**Computed net spin moment per atom, density and volume per atom across crystals of three elements**

Calculated with PBE in SIESTA, the net spin moment per atom, density and volume per atom of 7 crystals of three elements are collected in the table below.

| crystal | net moment per atom (μB) | density (g/cm³) | volume per atom (Å³) |
|---|---|---|---|
| Mn2ZnAg (P4/mmm) | 1.786 | 7.752 | 15.16 |
| TiVO4 (P-42_1m) | 0.166 | 4.359 | 10.34 |
| VSeO (Cmmm) | 0.349 | 5.495 | 14.70 |
| Fe3PdPt (P4mm) | 1.891 | 11.458 | 13.60 |
| TiAl3O6 (R3) | 0.100 | 3.992 | 9.35 |
| Co2NiPt (Cmmm) | 1.151 | 12.485 | 12.36 |
| MgNiF4 (Cmmm) | 0.333 | 3.848 | 11.44 |

In most pairs, the crystal with the larger net spin moment per atom also has the higher density. Compare Mn2ZnAg with Co2NiPt: the net spin moment per atom is 1.786 μB against 1.151 μB, while the density is 7.752 g/cm³ against 12.485 g/cm³, so Mn2ZnAg has the lower density despite the larger net spin moment per atom. A mean density of 4.615 g/cm³ holds for the 3 crystals that contain oxygen. The remaining ones average 8.886 g/cm³. The density ranges from 3.848 g/cm³ for MgNiF4 to 12.485 g/cm³ for Co2NiPt.